Calculated density of states near the Fermi level, work function and maximum atomic spin moment of films with (001) faces

The table lists the density of states near the Fermi level, work function and maximum atomic spin moment of 9 films with (001) faces, calculated with PW91 in SIESTA. A separate method, PBEsol, was used to relax the structures first.

```
crystal        crystal structure                     film  DOS within 0.2 eV of the Fermi level (states/eV per atom)  work function (eV)  max. spin moment of an atom (μB)
FeB(001)                    Pnma                    9.9 Å                                                       0.66               4.627                             2.214
Ni2Cu3(001)                 C2/m                    5.3 Å                                                       1.05               4.444                             0.382
FeGe(001)                  P2_13                    6.9 Å                                                       0.79               4.296                             2.121
Co(001)                      fcc                   10.4 Å                                                       1.10               4.274                             1.837
Mn3Co2O5(001)                  –  11 Å, Co at the surface                                                       0.61               3.774                             4.096
Mn3Fe2O5(001)                  –  11 Å, Fe at the surface                                                       0.78               3.317                             4.163
MnO(001)                       –  11 Å, Mn at the surface                                                       0.31               2.806                             4.537
Y4CrNi3(001)                   –  11 Å, Cr at the surface                                                       0.89               2.647                             4.209
Mg2Mn3O5(001)                  –  11 Å, Mg at the surface                                                       0.26               2.117                             4.424
```

Crystals with a larger work function mostly have a smaller maximum atomic spin moment. An exception: FeB(001) has a larger work function than Co(001) (4.627 eV against 4.274 eV), and still its maximum atomic spin moment of 2.214 μB is larger than that of Co(001), 1.837 μB. At 4.537 μB, the maximum atomic spin moment of MnO(001) is the largest. At 0.382 μB, that of Ni2Cu3(001) is the smallest.